Table: gap between filled and empty levels and maximum atomic spin moment of point defects in crystals that contain oxygen

Calculated values of gap between filled and empty levels and maximum atomic spin moment for 10 point defects in crystals that contain oxygen are given below. All runs used TM in VASP 6.6.1. Geometry: relaxed with HSE06 prior to the calculations recorded here.

| crystal | crystal structure | defect | gap between filled and empty levels (eV) | max. spin moment of an atom (μB) |
|---|---|---|---|---|
| ZrSiO4 | I4_1/amd | V-doped, cell of 48 atoms | 1.28 | 0.99 |
| LiNbO3 | R3c | In-doped, cell of 40 atoms | 0.45 | 0.45 |
| ZrO2 | P4_2/nmc | Au-doped, cell of 48 atoms | 0.63 | 0.36 |
| Y2Si2O7 | C2/m | B-doped, cell of 33 atoms | 0.69 | 0.58 |
| Si2N2O | Cmc2_1 | 25% Sb | 0.24 | 0.34 |
| Y2O3 | C2/m | Nb-doped, cell of 30 atoms | 0.65 | 0.01 |
| MgAl2O4 | Cmcm | Ni-doped, cell of 70 atoms | 0.89 | 0.80 |
| BaLa2PdO5 | P4/mbm | Cl-doped, cell of 36 atoms | 0.80 | 0.62 |
| NbAlO4 | C2/m | Sn-doped, cell of 36 atoms | 0.35 | 0.61 |
| Ba2LaTaO6 | R-3 | N-doped, cell of 30 atoms | 0.75 | 0.51 |

In most cases, a crystal with a larger maximum atomic spin moment also showed a larger gap between filled and empty levels. One case ran the other way: Sn-doped NbAlO4, with the larger maximum atomic spin moment (0.61 μB against 0.01 μB for Nb-doped Y2O3), had a gap between filled and empty levels of 0.35 eV, smaller than the 0.65 eV of Nb-doped Y2O3. V-doped ZrSiO4 came out with the largest maximum atomic spin moment (0.99 μB), while Nb-doped Y2O3 had the smallest maximum atomic spin moment (0.01 μB). The maximum atomic spin moment of Cl-doped BaLa2PdO5 (0.62 μB) was close to that of Sn-doped NbAlO4 (0.61 μB). Their gap between filled and empty levels still differed clearly, at 0.80 eV against 0.35 eV.